## A look at Poisson's ratio and band gap in crystals of space group R3m

Using VASP and PBEsol, we calculated the Poisson's ratio and band gap for 15 crystals of space group R3m, and the table shows the results.

```
crystal      Poisson's ratio  band gap (eV)
TiNb3CN3                0.26           0.00
Ga2In3As3P2             0.28           0.00
ZnCdO2                  0.40           0.00
WSiC2                   0.29           0.00
Al4Sb3As                0.27           0.39
Ga3B2P5                 0.23           0.41
Al3B2As3P2              0.26           0.42
MnNiAs2O6               0.30           0.61
AlB4As4N                0.18           0.64
AlGaIn3P5               0.28           0.78
VCu3Se3S                0.26           0.81
Ti2NiPtGe2              0.30           0.81
Y2AlInN4                0.28           0.94
BaSrNF                  0.31           1.50
MgTe                    0.36           2.37
```

Sorting the crystals by Poisson's ratio does not bring any clear order to their band gaps. ZnCdO2 has the highest Poisson's ratio in the table, at 0.40, and AlB4As4N the lowest, at 0.18. Averaged over the 3 crystals that contain boron, the Poisson's ratio is 0.22. Averaged over all the others, it is 0.30.